### Crystals that contain silicon: elastic constant C44 and transverse speed of sound

The table below lists the elastic constant C44 and transverse speed of sound of 13 crystals that contain silicon. I calculated all values with GFN1-xTB in tblite.

| crystal | C44 (GPa) | transverse speed of sound (km/s) |
|---|---|---|
| SiGe (zinc blende) | 48.12 | 3.3 |
| SiC5 (P-3m1) | 235.19 | 9.1 |
| HfSi5N8 (R-3m) | 143.46 | 5.3 |
| Co6PdPtSi8 (R3) | 59.76 | 2.7 |
| SiC (R-3m) | 102.55 | 6.6 |
| SiSn5 (P-3m1) | 17.34 | 1.7 |
| ZrSi5N8 (R-3m) | 139.10 | 5.9 |
| SiSn2 (P3m1) | 17.87 | 1.9 |
| Si4Ge7Sn3 (R3m) | 25.13 | 2.5 |
| ZrSi3Ge3C (P3m1) | 15.24 | 2.7 |
| Si3Ge4Sn2C (R3m) | 16.30 | 2.3 |
| TiSi3C4 (P-4m2) | 83.76 | 5.1 |
| Si2GeSn (P31m) | 24.91 | 2.8 |

Of all entries, SiC5 has the highest elastic constant C44, at 235.19 GPa, and ZrSi3Ge3C the lowest, at 15.24 GPa. A higher elastic constant C44 tends to come with a higher transverse speed of sound here, although the pattern is not strict. Compare SiSn2 with ZrSi3Ge3C: with elastic constant C44 values of 17.87 GPa and 15.24 GPa, the elastic constant C44 of SiSn2 is higher. Its transverse speed of sound, however, is lower, at 1.9 km/s against 2.7 km/s. HfSi5N8 and SiC likewise go against the trend. I get 143.46 GPa and 102.55 GPa for the elastic constant C44 of HfSi5N8 and SiC, so HfSi5N8 has the higher elastic constant C44. Its transverse speed of sound, however, is lower: 5.3 km/s for HfSi5N8 and 6.6 km/s for SiC. If I take only the 5 crystals that contain tin, the mean elastic constant C44 is 20.31 GPa. Without them it is 103.40 GPa.